# Electron affinity, ionisation energy and band gap in films with (001) faces that contain oxygen

What follows is a table of electron affinity, ionisation energy and band gap for 13 films with (001) faces that contain oxygen, all of it calculated with PBEsol in VASP. The geometries were relaxed beforehand, using PBE.

```
crystal       crystal structure    film  electron affinity (eV)  ionisation energy (eV)  band gap (eV)
GeO2(001)              P4_2/mnm   4.4 Å                     6.5                     6.9           0.46
NaBiO2(001)                C2/c   7.2 Å                     3.1                     4.4           1.28
CeO2(001)              I4_1/amd   5.9 Å                     3.6                     4.9           1.31
Si2SnO6(001)               C2/c  10.2 Å                     5.9                     7.3           1.37
MgTi2O5(001)               Cmcm  15.2 Å                     4.1                     6.2           2.10
HfSnO4(001)              P2_1/c   5.4 Å                     4.6                     6.9           2.29
ZrTiO4(001)                P2_1  10.3 Å                     1.7                     4.4           2.63
LaAsO3(001)              P2_1/m  12.1 Å                     2.5                     5.1           2.64
SiGeO4(001)              P2_1/c   7.0 Å                     4.4                     7.3           2.88
ScTaO4(001)                P2/c  10.3 Å                     3.5                     6.8           3.27
HfGeO4(001)              I4_1/a  10.6 Å                     4.2                     7.6           3.40
CaMoO4(001)              I4_1/a   5.8 Å                     3.9                     7.5           3.59
AlPO4(001)                 P2_1   9.0 Å                     4.2                     7.9           3.68
```

I see a general tendency for the ionisation energy to be higher when the electron affinity is larger. It is a tendency, not a law. GeO2(001) and HfGeO4(001) break the pattern. With 6.5 eV, GeO2(001) has the larger electron affinity (against 4.2 eV for HfGeO4(001)), while its ionisation energy of 6.9 eV is lower than the 7.6 eV of HfGeO4(001).

I found another exception in Si2SnO6(001) and AlPO4(001). Although Si2SnO6(001) has the larger electron affinity of the two, 5.9 eV versus 4.2 eV, its ionisation energy is lower: 7.3 eV against 7.9 eV for AlPO4(001). If I separate the 3 crystals that contain germanium from the others, their mean ionisation energy comes to 7.3 eV, compared with 6.1 eV.